The table holds calculated band gaps. It covers 11 crystals that contain aluminium. The method is WC, and the program is GPAW 26.7.0. Geometries were taken from a PBEsol relaxation done beforehand. Mean atomic masses were not calculated by the method. They are taken from the formula.

| crystal | structure | mean atomic mass (u) | band gap (eV) |
|---|---|---|---|
| Al2GaIn2P5 | Imm2 | 50.82 | 1.4 |
| TaAlCu | Cmmm | 90.49 | 0.0 |
| Al4CoNiAg2 | I4mm | 55.16 | 0.0 |
| NaLiAl2O4 | C2/m | 18.49 | 5.5 |
| Al2GaIn3Sb6 | P-4m2 | 99.89 | 0.2 |
| Al4GaSb5 | Cm | 78.65 | 0.9 |
| ScAlN2 | P3m1 | 24.99 | 3.2 |
| Al2GaN3 | P3m1 | 27.62 | 3.0 |
| AlAs | zinc blende | 50.95 | 1.3 |
| AlSb | Cmcm | 74.37 | 0.0 |
| Al2GaSb2As | Imm2 | 73.69 | 0.5 |

For the 4 crystals that contain antimony, the band gap averages 0.4 eV. For all others it averages 2.1 eV. A higher mean atomic mass tends to go with a smaller band gap. Al4GaSb5 and Al4CoNiAg2 are one exception to this. The mean atomic mass of Al4GaSb5 is higher (78.65 u against 55.16 u). Its band gap is larger (0.9 eV against 0.0 eV).